**Oxygen vacancies: gap between filled and empty levels and maximum shift of a host atom**

Calculations with r2SCAN in the unnamed plane-wave code were carried out for 13 oxygen vacancies. The table gives the resulting gap between filled and empty levels and maximum shift of a host atom.

| crystal | crystal structure | defect | gap between filled and empty levels (eV) | max. shift of a host atom (Å) |
|---|---|---|---|---|
| Si3Sn9O16 | C222 | O vacancy (site 5 of 6), cell of 27 atoms | 0.4 | 0.38 |
| Zn3CdO4 | P3m1 | O vacancy (site 3 of 4), cell of 31 atoms | 1.2 | 0.28 |
| MgZnSn2O6 | R3 | O vacancy (site 1 of 2), cell of 39 atoms | 2.1 | 0.25 |
| MgZn2O3 | Pmm2 | O vacancy (site 4 of 4), cell of 23 atoms | 1.5 | 0.21 |
| K2O | antifluorite | O vacancy, cell of 47 atoms | 1.0 | 0.21 |
| ZrTi3O8 | Pm | O vacancy (site 8 of 8), cell of 23 atoms | 0.6 | 0.21 |
| Al3GaO6 | Cm | O vacancy (site 2 of 6), cell of 29 atoms | 3.6 | 0.18 |
| Li2NiO2 | Immm | O vacancy, cell of 44 atoms | 1.1 | 0.17 |
| La2O3 | P-3m1 | O vacancy (4-fold site), cell of 29 atoms | 0.7 | 0.10 |
| HfO2 | Pca2_1 | O vacancy (4-fold site), cell of 23 atoms | 1.7 | 0.07 |
| ScAlO3 | R3c | O vacancy, cell of 39 atoms | 2.2 | 0.05 |
| Mg2Al3InO8 | Cm | O vacancy (site 7 of 8), cell of 55 atoms | 2.5 | 0.04 |
| Zn3AlInO6 | R3m | O vacancy (site 4 of 6), cell of 32 atoms | 0.5 | 0.02 |

Within this set, the maximum shift of a host atom shows no evident dependence on the gap between filled and empty levels. Taking the 4 crystals that contain aluminium as a group gives a mean maximum shift of a host atom of 0.07 Å, compared with 0.21 Å for the rest of the table.